We ran PBE calculations in GPAW 26.7.0 on 16 crystals of space group P1 that contain sulfur, and what you see in the table are the resulting lattice parameter a, density and lattice parameter b. You get the mean atomic mass straight from the formula, so it isn't a calculated result.

| crystal | a (Å) | density (g/cm³) | b (Å) | mean atomic mass (u) |
|---|---|---|---|---|
| Zn4Hg5Te6S3 | 7.598 | 6.55 | 7.6031 | 118.12 |
| Cs2Ga2Te3S | 6.592 | 4.10 | 7.7687 | 102.52 |
| In2Cu2Te2SeS | 5.999 | 5.54 | 6.0029 | 90.37 |
| In4TeSeS4 | 6.792 | 5.25 | 6.8897 | 79.41 |
| Cs2Ga2TeS3 | 6.220 | 3.63 | 7.4434 | 78.63 |
| AlGaIn2Se4S2 | 6.599 | 5.13 | 6.6232 | 70.63 |
| CsRbSb4S8 | 6.712 | 3.72 | 6.9244 | 68.71 |
| LiCuAgTeS3I | 5.822 | 4.42 | 5.8738 | 66.13 |
| AlGaIn2Se3S3 | 6.539 | 4.92 | 6.5625 | 65.94 |
| Ga2Se2S | 6.631 | 4.39 | 6.7242 | 65.89 |
| NaAg3Ge2S6 | 6.488 | 3.99 | 7.0784 | 57.02 |
| ZrHfTi2S8 | 5.989 | 4.57 | 6.0308 | 51.83 |
| Ga4SeS5 | 6.476 | 3.69 | 6.5782 | 51.82 |
| Na3AgGe2S6 | 6.170 | 2.83 | 7.4142 | 42.87 |
| SiGe3C2S2O2 | 5.675 | 3.44 | 5.8000 | 36.61 |
| Si3GeC2S2O2 | 5.585 | 2.75 | 5.6839 | 27.70 |

There's a tendency here. Where the lattice parameter a is larger, the lattice parameter b is usually larger as well. Not every crystal fits, though. AlGaIn2Se4S2 has a lattice parameter a of 6.599 Å against 6.220 Å for Cs2Ga2TeS3, but its lattice parameter b, at 6.6232 Å, is smaller than the 7.4434 Å of Cs2Ga2TeS3. The 4 crystals that contain germanium have a mean lattice parameter a of 5.979 Å, and the rest have one of 6.497 Å. For lattice parameter a, the two ends are Zn4Hg5Te6S3 at 7.598 Å and Si3GeC2S2O2 at 5.585 Å.

These calculations do not settle whether the crystals can be made. Some of them have only ever existed on paper.